# Crystals of three elements: shear modulus, Debye temperature and formation energy

Each row is one of 11 crystals of three elements. The columns give the shear modulus, Debye temperature and formation energy. These are calculated values (PET-MAD-S 1.6, UPET 0.3.1).

| crystal | shear modulus (GPa) | elastic Debye temperature (K) | formation energy (eV/atom) |
|---|---|---|---|
| In5As4N (R3m) | 25.04 | 236.0 | -0.1827 |
| AgSbS2 (Pnma) | 10.59 | 167.8 | -0.2682 |
| RbLi2Au3 (P-3m1) | 13.28 | 148.3 | -0.3836 |
| BaSrSi4 (P2/m) | 32.45 | 331.7 | -0.4163 |
| Zr4Si3Ge5 (Cm) | 75.67 | 436.2 | -0.6273 |
| Zn2HgS3 (P3m1) | 23.89 | 250.7 | -0.7246 |
| Nb2Mo3N5 (P-6m2) | 136.79 | 602.9 | -0.7887 |
| Al4Rh3Ru (Im-3m) | 115.16 | 525.9 | -1.0931 |
| Ta2NbN3 (P-62c) | 169.36 | 550.5 | -1.2971 |
| Mg3ZnSe4 (P-43m) | 19.99 | 263.5 | -1.3117 |
| Ti4VN5 (Immm) | 146.42 | 807.6 | -1.8374 |

As a rule, a higher Debye temperature comes with a higher shear modulus. There may be exceptions. Take Mg3ZnSe4 and In5As4N. The Debye temperature of Mg3ZnSe4 is higher (263.5 K vs. 236.0 K), but its shear modulus is lower (19.99 GPa vs. 25.04 GPa). This goes against the trend. Ta2NbN3 has the highest shear modulus in the table, with 169.36 GPa. AgSbS2 has the lowest shear modulus, with 10.59 GPa.